The table below covers 15 crystals of three elements. Its columns give the volumes per atom. None of these values was measured. They come from MACE-MPA-0+D3(BJ) calculations in MACE. Mean atomic mass comes straight from the chemical formula, not from the calculations.

| crystal | structure | volume per atom (Å³) | mean atomic mass (u) |
|---|---|---|---|
| ZrHfSe4 | I-4m2 | 25.13 | 97.60 |
| HgCdTe2 | Cm | 35.22 | 142.05 |
| Zn4SeS3 | Amm2 | 20.31 | 54.58 |
| SnSiO4 | P6_3mc | 22.76 | 35.13 |
| Ga5As3P2 | R3m | 21.78 | 63.53 |
| SnSeS | P2/m | 23.83 | 76.58 |
| ZrPtSi | Pnma | 16.10 | 104.80 |
| GaSiO3 | P-31m | 11.58 | 29.16 |
| MgIn2Se4 | R-3m | 27.26 | 81.40 |
| Bi3SbSe6 | R-3m | 27.79 | 122.25 |
| Li3AsO4 | Pmn2_1 | 10.60 | 19.97 |
| SiGeO4 | Imm2 | 19.01 | 27.45 |
| NaTlO2 | R-3m | 13.58 | 64.84 |
| MgSn3O4 | I4mm | 17.56 | 55.55 |
| ZrTiSe4 | P4/nbm | 22.25 | 75.83 |

HgCdTe2 has the largest volume per atom in the table, at 35.22 Å³. Li3AsO4 has the smallest volume per atom, at 10.60 Å³. In most cases a larger volume per atom goes with a higher mean atomic mass. SnSiO4 and ZrPtSi break the pattern. SnSiO4 has the larger volume per atom, at 22.76 Å³ against 16.10 Å³. Its mean atomic mass, 35.13 u, is lower than the 104.80 u of ZrPtSi. The mean volume per atom is 15.85 Å³ for the 6 crystals that contain oxygen. It is 24.41 Å³ for all the others.